Listed below are 17 films that contain rhenium with their surface energy and mean nearest-neighbour distance, all calculated with PET-OMat-S using UPET.

| crystal | crystal structure | film | surface energy (J/m²) | mean nearest-neighbour distance (Å) |
|---|---|---|---|---|
| TaRe(100) | Cmmm | 6.3 Å | 3.28 | 2.5997 |
| CoRe3(10-10) | P6_3/mmc | 4.6 Å | 3.19 | 2.5688 |
| ReW3(0001) | R-3m | 5.4 Å | 3.17 | 2.5508 |
| ReB2(10-10) | P6_3/mmc | 7.6 Å | 3.10 | 1.9097 |
| ReMo(10-10) | R-3m | 4.0 Å | 2.80 | 2.5463 |
| NiRe3(0001) | P6_3/mmc | 4.4 Å | 2.73 | 2.5574 |
| Fe3Re(0001) | P6_3/mmc | 10.0 Å | 2.71 | 2.4721 |
| Re2N(10-10) | P6_3/mmc | 7.4 Å | 2.66 | 2.1415 |
| TiReSi(10-10) | P-62m | 19.5 Å | 2.65 | 2.5084 |
| UReB4(010) | Cmmm | 9.3 Å | 2.49 | 1.9970 |
| Re2Si(110) | I4/mmm | 10.3 Å | 2.43 | 2.5335 |
| CoReP(010) | Pnma | 5.7 Å | 2.25 | 2.2707 |
| VReSi4(100) | C2/m | 11.6 Å | 2.24 | 2.5280 |
| AlGaNi4Re2(100) | C2/m | 10.6 Å | 2.19 | 2.4867 |
| LuAlNiRe(110) | F-43m | 6.7 Å | 1.33 | 2.6257 |
| MnAl2ReSn2(001) | P-4m2 | 18.3 Å | 0.73 | 2.6669 |
| ReTeS(001) | F-43m | 15.1 Å | 0.56 | 2.4855 |

Of all entries, TaRe(100) has the highest surface energy (3.28 J/m²) and ReTeS(001) the lowest surface energy (0.56 J/m²). The surface energy and the mean nearest-neighbour distance appear unrelated across these crystals. The 3 crystals that contain aluminium have a mean surface energy of 1.42 J/m². The others have a mean surface energy of 2.59 J/m².